For a first look at point defects in crystals that contain boron, the table shows the maximum shift of a host atom, defect formation energy and maximum gap near the Fermi level of 11 of them, as calculated with r2SCAN in VASP 6.6.1.

| crystal | crystal structure | defect | max. shift of a host atom (Å) | defect formation energy (eV) | max. gap near the Fermi level (eV) |
|---|---|---|---|---|---|
| AlGaBAs3 | P3m1 | Al-on-Ga antisite, cell of 24 atoms | 0.00 | -0.3 | 0.581 |
| GaBP2 | P3m1 | B-on-Ga antisite (site 1 of 2), cell of 32 atoms | 0.23 | 0.0 | 0.589 |
| B6P | R-3m | B vacancy (next to 5 B and 1 P), cell of 27 atoms | 0.14 | 4.8 | 0.659 |
| SiB3 | Imma | Si vacancy (site 2 of 2), cell of 31 atoms | 0.28 | 2.9 | 0.675 |
| B | R-3m | B vacancy (7-fold site), cell of 47 atoms | 0.16 | 3.3 | 0.826 |
| B2PN | R3m | P vacancy, cell of 27 atoms | 0.35 | 2.7 | 1.005 |
| AlGaB4N6 | Cm | N vacancy (site 6 of 6), cell of 35 atoms | 0.40 | 5.4 | 1.313 |
| Ga2B3N5 | Cm | N vacancy (site 2 of 5), cell of 29 atoms | 0.29 | 3.0 | 1.495 |
| B12AsP | R3m | B-on-P antisite, cell of 56 atoms | 0.20 | 4.6 | 2.470 |
| GaPbBO4 | Pnma | Ga vacancy, cell of 27 atoms | 0.42 | 10.1 | 2.781 |
| AlBN2 | P3m1 | B vacancy, cell of 35 atoms | 0.37 | 6.3 | 3.431 |

The maximum shift of a host atom runs from 0.00 Å for the Al-on-Ga antisite in AlGaBAs3 up to 0.42 Å for the Ga vacancy in GaPbBO4. Crystals with a larger maximum shift of a host atom mostly have a larger maximum gap near the Fermi level as well. Here is one case that does not fit: the maximum shift of a host atom is 0.35 Å for the P vacancy in B2PN and 0.20 Å for the B-on-P antisite in B12AsP, while the maximum gap near the Fermi level is 1.005 eV for the P vacancy in B2PN and 2.470 eV for the B-on-P antisite in B12AsP, so the P vacancy in B2PN has the smaller maximum gap near the Fermi level of the two. The 4 crystals that contain nitrogen have a mean maximum shift of a host atom of 0.35 Å. For the others, the mean is 0.20 Å.

We treat every defect as neutral, with energies given for atoms exchanged with the pure elements.